The following 9 crystals that contain copper are shown with formation energy and density of states near the Fermi level. The calculations used TM and were run in VASP. Unlike the other values, the mean atomic mass follows directly from the formula.

| crystal | structure | formation energy (eV/atom) | mean atomic mass (u) | DOS within 0.2 eV of the Fermi level (states/eV per atom) |
|---|---|---|---|---|
| SmCuO3 | cubic perovskite | -1.911 | 52.4 | 1.478 |
| NiCuAu2Sn2 | Immm | -0.147 | 125.6 | 0.418 |
| Al2Cu | I4/mcm | -0.137 | 39.2 | 0.336 |
| Cu3PSe4 | P-43m | -0.009 | 67.2 | 0.309 |
| AlCu3 | P4/mmm | -0.173 | 54.4 | 0.304 |
| Cu3Ag | Cmmm | 0.110 | 74.6 | 0.299 |
| In3NiCu | P3m1 | -0.122 | 93.3 | 0.207 |
| AlCuPd2 | P4/mmm | -0.597 | 75.8 | 0.190 |
| MgCuSb | half-Heusler | -0.257 | 69.9 | 0.139 |

The formation energy ranges from -1.911 eV/atom for SmCuO3 to 0.110 eV/atom for Cu3Ag. The mean atomic mass does not follow the formation energy in any clear way.